We report here the elastic constant C13, Poisson's ratio and shear modulus of 20 crystals that contain magnesium, as calculated at the SevenNet-0 level in SevenNet. Mean atomic masses were computed from the chemical formulae and do not depend on the calculations.

| crystal | structure | mean atomic mass (u) | C13 (GPa) | Poisson's ratio | shear modulus (GPa) |
|---|---|---|---|---|---|
| Mg4Ta2Se9 | P-3c1 | 78.0 | 39.2 | 0.370 | 14.44 |
| MgInAsSe | R3m | 73.3 | 25.2 | 0.311 | 17.80 |
| Ca2MgSbN | P4/mmm | 48.0 | 52.5 | 0.283 | 35.22 |
| Mg5HgO6 | P-6m2 | 34.8 | 79.5 | 0.361 | 35.39 |
| MgCdPt4 | P-6 | 152.8 | 138.0 | 0.410 | 29.97 |
| SrLi2MgP2O8 | P-3 | 22.6 | 50.1 | 0.269 | 46.59 |
| LiMg2Co3O8 | R3m | 25.7 | 53.5 | 0.324 | 36.84 |
| MgGeN2 | I-42d | 31.2 | 126.0 | 0.290 | 72.28 |
| Mg3Bi2 | P-3m1 | 98.2 | 22.5 | 0.349 | 9.62 |
| Mg3HgSe2S2 | P3m1 | 61.9 | 30.6 | 0.353 | 15.30 |
| Mg3SeO2 | P-3m1 | 30.6 | 64.4 | 0.294 | 52.77 |
| Ba2MgS3 | P-6 | 65.9 | 10.3 | 0.303 | 14.04 |
| MgZnO2 | P3m1 | 30.4 | 88.6 | 0.341 | 44.04 |
| Mg3P2 | P-3m1 | 27.0 | 41.5 | 0.314 | 28.65 |
| MgZnO2 | P-4m2 | 30.4 | 107.1 | 0.342 | 42.45 |
| Mg2SnSe3 | P-3m1 | 67.4 | 40.0 | 0.294 | 26.50 |
| MgNiCu | P3m1 | 48.8 | 72.0 | 0.353 | 34.38 |
| MgCd2NiO4 | P3m1 | 46.5 | 80.6 | 0.396 | 20.72 |
| Ca2MgAsN | P4/mmm | 38.7 | 46.4 | 0.265 | 39.93 |
| Mg2TeS | P3m1 | 52.1 | 27.3 | 0.330 | 15.97 |

In general, the shear modulus tends to be higher where the elastic constant C13 is higher. This tendency is not without exceptions. MgCdPt4 has a higher elastic constant C13 than SrLi2MgP2O8 (138.0 GPa against 50.1 GPa), yet its shear modulus is lower (29.97 GPa against 46.59 GPa). Another departure from the tendency concerns MgCd2NiO4 and Ca2MgAsN, with elastic constant C13 values of 80.6 GPa and 46.4 GPa and shear modulus values of 20.72 GPa and 39.93 GPa, respectively, so that the higher elastic constant C13 is here accompanied by the lower shear modulus. Of the crystals in the table, 3 contain sulfur. Their mean elastic constant C13 is 22.7 GPa, whereas the remaining crystals average 66.3 GPa.